## Computed minimum direct gap, maximum zone-centre phonon frequency without LO shift and density of crystals of three elements

We compute the minimum direct gap, maximum zone-centre phonon frequency without LO shift and density of 8 crystals of three elements with PBEsol, using VASP, and collect the results in the table.

| crystal | structure | minimum direct gap (eV) | max. phonon at Γ, no LO shift (cm⁻¹) | density (g/cm³) |
|---|---|---|---|---|
| RbNaO | P4/nmm | 1.0 | 433 | 3.072 |
| K3LaI6 | Fm-3m | 3.2 | 153 | 3.267 |
| AlAgS2 | R3m | 1.7 | 446 | 4.594 |
| MgZn3Se4 | Cm | 1.4 | 310 | 4.767 |
| Si2SnC3 | I-4m2 | 1.6 | 793 | 4.860 |
| TlCuO | P4_322 | 0.4 | 657 | 7.843 |
| TaGaO4 | I4_1/amd | 3.7 | 922 | 7.890 |
| HfSn3O8 | P-4m2 | 1.4 | 701 | 8.120 |

The density reaches its maximum for HfSn3O8 (8.120 g/cm³) and its minimum for RbNaO (3.072 g/cm³). Where the maximum zone-centre phonon frequency without LO shift is higher, the density is usually higher too. RbNaO and K3LaI6 run against this tendency: RbNaO has the higher maximum zone-centre phonon frequency without LO shift of the two (433 cm⁻¹ against 153 cm⁻¹), yet its density, 3.072 g/cm³, is lower than that of K3LaI6, 3.267 g/cm³.